## Density of states near the Fermi level, mean nearest-neighbour distance and band gap of sheets that contain iodine

What this table holds is the density of states near the Fermi level, mean nearest-neighbour distance and band gap of 8 sheets that contain iodine. None of it is measured: every value comes from LDA calculations run in SIESTA.

```
crystal,form,DOS within 0.2 eV of the Fermi level (states/eV per atom),mean nearest-neighbour distance (Å),band gap (eV)
Y2C2IBr,single layer,0.27,2.195,0.00
FeI2,single layer,1.16,2.755,0.00
WIN,single layer,0.57,2.301,0.00
NbWI2N2,2 layers,0.42,2.296,0.00
ScPd5I2,2 layers,0.47,2.713,0.00
CrPI,"turned 180°, P over Cr",0.59,2.464,0.00
YCI,2 layers,0.28,2.234,0.00
TaInPI,single layer,0.51,2.585,0.00
```

Of all the crystals here, the mean nearest-neighbour distance is largest for FeI2 (2.755 Å) and smallest for Y2C2IBr (2.195 Å). The mean nearest-neighbour distance and the density of states near the Fermi level go the same way on the whole, in that the larger the one, the higher the other, as a rule rather than without fail. The tendency does not hold for every pair. ScPd5I2 has the larger mean nearest-neighbour distance (2.713 Å against 2.301 Å for WIN), yet its density of states near the Fermi level of 0.47 states/eV per atom is lower than that of WIN, at 0.57 states/eV per atom.